Maximum gap near the Fermi level and change in volume per atom of point defects in crystals that contain silicon

I ran GFN1-xTB calculations in tblite 0.8.0 for 8 point defects in crystals that contain silicon. The table gives the resulting maximum gap near the Fermi level and change in volume per atom for each of them.

```
crystal  crystal structure                                                             defect  max. gap near the Fermi level (eV)  change in volume (%)
Si3Ge5               P-43m                                         As-doped, cell of 32 atoms                                 0.3                -0.142
Si5Ge2                Imma                                                            12.5% C                                 0.5                -4.068
Si3N4               P6_3/m                                                            12.5% C                                 3.8                 2.199
SiGe                    Pm                                                           8.33% Sb                                 0.3                 0.739
SiGe5C6               P31m                                                             20% Al                                 0.5                 1.294
Si5Ge3               P-43m                                         Sb-doped, cell of 64 atoms                                 0.3                 0.279
SiC                 P6_3mc  P-doped, −1% biaxial strain in the (0001) plane, cell of 32 atoms                                 0.7                 2.001
Si5SnC6                 R3                                         Sb-doped, cell of 48 atoms                                 2.0                 1.048
```

No crystal in the table has a change in volume per atom above that of Si3N4 with 12.5% C (2.199 %) or below that of Si5Ge2 with 12.5% C (-4.068 %). I see a tendency for maximum gap near the Fermi level and change in volume per atom to go up together, with some exceptions.

There are exceptions, such as Si5Ge2 with 12.5% C and SiGe with 8.33% Sb: Si5Ge2 with 12.5% C has the larger maximum gap near the Fermi level (0.5 eV against 0.3 eV), yet its change in volume per atom is smaller (-4.068 % against 0.739 %). Among the 5 crystals that contain germanium, the change in volume per atom averages -0.380 %. The remaining crystals average 1.749 %.